Formation energy and degree of spin polarisation near the Fermi level of crystals that contain cerium

For 7 crystals that contain cerium, the formation energy and degree of spin polarisation near the Fermi level were calculated with PBEsol in the unnamed code. The results are listed in the table below.

```json
[
  {"crystal": "Rb3CeF6", "structure": "Fm-3m", "formation energy (eV/atom)": -3.1324, "degree of spin polarisation (%)": 90.7},
  {"crystal": "K3CeF6", "structure": "Fm-3m", "formation energy (eV/atom)": -3.1222, "degree of spin polarisation (%)": 90.6},
  {"crystal": "RbCeSeO", "structure": "Pmm2", "formation energy (eV/atom)": -1.8211, "degree of spin polarisation (%)": 98.0},
  {"crystal": "CeHgPd", "structure": "P-62m", "formation energy (eV/atom)": -0.6062, "degree of spin polarisation (%)": 50.4},
  {"crystal": "CeCdPd", "structure": "P-62m", "formation energy (eV/atom)": -0.5249, "degree of spin polarisation (%)": 58.1},
  {"crystal": "CeMgPd", "structure": "P-62m", "formation energy (eV/atom)": -0.4740, "degree of spin polarisation (%)": 57.9},
  {"crystal": "Ca3Ce3CdPb", "structure": "R-3m", "formation energy (eV/atom)": -0.0548, "degree of spin polarisation (%)": 53.5}
]
```

Ca3Ce3CdPb has the highest formation energy in the table (−0.0548 eV/atom). The lowest formation energy is found for Rb3CeF6 (−3.1324 eV/atom). As a rule, a higher degree of spin polarisation near the Fermi level goes with a lower formation energy, though not in every case. Compare CeMgPd (degree of spin polarisation near the Fermi level 57.9 %, formation energy −0.4740 eV/atom) with CeHgPd (degree of spin polarisation near the Fermi level 50.4 %, formation energy −0.6062 eV/atom). The degree of spin polarisation near the Fermi level is higher for CeMgPd, but the formation energy is higher, contrary to the tendency. The 3 crystals that contain palladium have a mean formation energy of −0.5350 eV/atom. For the others the mean is −2.0326 eV/atom.